Calculated densities of states near the Fermi level for a set of crystals that contain silver

Gathered in the table are 9 crystals that contain silver, together with their densities of states near the Fermi level as calculated with SIESTA 5.4.2 using optB88-vdW. Before these calculations, all structures were relaxed using r2SCAN. Unlike the other entries, the mean atomic mass is taken from the formula rather than from the calculations.

```
crystal     structure  mean atomic mass (u)  DOS within 0.2 eV of the Fermi level (states/eV per atom)
Ag3Sn           Fm-3m                 110.6                                                      0.221
GaAg6Sb          Pmm2                 104.8                                                      0.286
AgAu2Pt3           C2                 181.2                                                      0.683
AlAg8          I4/mmm                  98.9                                                      0.270
YMgAg           P-62m                  73.7                                                      0.892
Ag4TeSe5         I4/m                  95.4                                                      0.497
CsKAgAuCl6      F-43m                  69.0                                                      0.237
CaAg2Ge2       I4/mmm                  80.2                                                      0.295
GaAgRe2        P4/mmm                 137.5                                                      0.883
```

Across the table, the mean atomic mass and the density of states near the Fermi level appear largely unrelated. The highest density of states near the Fermi level in the set belongs to YMgAg (0.892 states/eV per atom), and the lowest to Ag3Sn (0.221 states/eV per atom).